Density of states near the Fermi level and maximum shift of a host atom across point defects in crystals that contain zirconium

Table below has 8 point defects in crystals that contain zirconium. Columns: density of states near the Fermi level and maximum shift of a host atom. All values calculated with r2SCAN in the unnamed plane-wave code.

```
crystal   crystal structure                                             defect  DOS within 0.4 eV of the Fermi level (states/eV per atom)  max. shift of a host atom (Å)
Zr2Rh                I4/mcm                       Rh vacancy, cell of 23 atoms                                                       1.24                          0.032
ZrRu              CsCl type                Zr-on-Ru antisite, cell of 32 atoms                                                       0.46                          0.056
Zr6CN3                   R3          N vacancy (site 1 of 3), cell of 29 atoms                                                       0.58                          0.069
ZrTi3Si4                 Pm  Zr-on-Ti antisite (site 2 of 3), cell of 32 atoms                                                       0.35                          0.073
Zr3InN2            P6_3/mmc         Zr vacancy (3-fold site), cell of 35 atoms                                                       0.39                          0.121
ZrTiH2                 Pmmm                   C interstitial, cell of 33 atoms                                                       0.48                          0.144
ZrSi2                  Cmcm                       Zr vacancy, cell of 53 atoms                                                       0.20                          0.189
Zr2Hf3N5               R-3m                   N interstitial, cell of 31 atoms                                                       0.25                          0.326
```

The N interstitial in Zr2Hf3N5 has the largest maximum shift of a host atom in the table, 0.326 Å. The Rh vacancy in Zr2Rh has the smallest, 0.032 Å. Maximum shift of a host atom and density of states near the Fermi level tend to move in opposite directions here. There are exceptions. One case that does not fit: the C interstitial in ZrTiH2 against the Zr-on-Ti antisite in ZrTi3Si4. The maximum shift of a host atom of the C interstitial in ZrTiH2 is larger (0.144 Å against 0.073 Å). Its density of states near the Fermi level is higher (0.48 states/eV per atom against 0.35 states/eV per atom).